Listed below are the work function, mean nearest-neighbour distance and surface energy of 8 films that contain yttrium. All values were obtained from PBE calculations in the unnamed code.

| crystal | crystal structure | film | work function (eV) | mean nearest-neighbour distance (Å) | surface energy (J/m²) |
|---|---|---|---|---|---|
| YPtSb(110) | half-Heusler | 9.2 Å | 3.570 | 2.77 | 1.109 |
| YSc4N5(100) | C2/m | 4.7 Å | 3.807 | 2.03 | 3.029 |
| Y2Sc3AlN6(010) | C2/m | 4.9 Å | 2.881 | 2.17 | 2.499 |
| YCu(110) | CsCl type | 14.5 Å | 3.244 | 2.89 | 1.075 |
| YAuGe(11-20) | P6_3mc | 8.9 Å | 3.831 | 2.69 | 1.226 |
| LaY4N5(11-20) | R-3m | 5.3 Å | 2.754 | 2.34 | 2.221 |
| Y2BiO2(100) | I4/mmm | 5.8 Å | 3.085 | 2.36 | 0.926 |
| YPb3(111) | Cu3Au type | 11.3 Å | 3.710 | 3.27 | 0.399 |

With 3.27 Å, the mean nearest-neighbour distance of YPb3(111) is the largest in the set. With 2.03 Å, that of YSc4N5(100) is the smallest. The surface energy tends to decrease as the mean nearest-neighbour distance increases: crystals whose mean nearest-neighbour distance is larger mostly have a lower surface energy.

One deviation concerns YPtSb(110) and Y2BiO2(100): with 2.77 Å against 2.36 Å, YPtSb(110) has the larger mean nearest-neighbour distance, yet its surface energy, 1.109 J/m², is higher than the 0.926 J/m² of Y2BiO2(100). A similar mean nearest-neighbour distance does not imply a similar surface energy, as seen for LaY4N5(11-20) (2.34 Å, 2.221 J/m²) and Y2BiO2(100) (2.36 Å, 0.926 J/m²).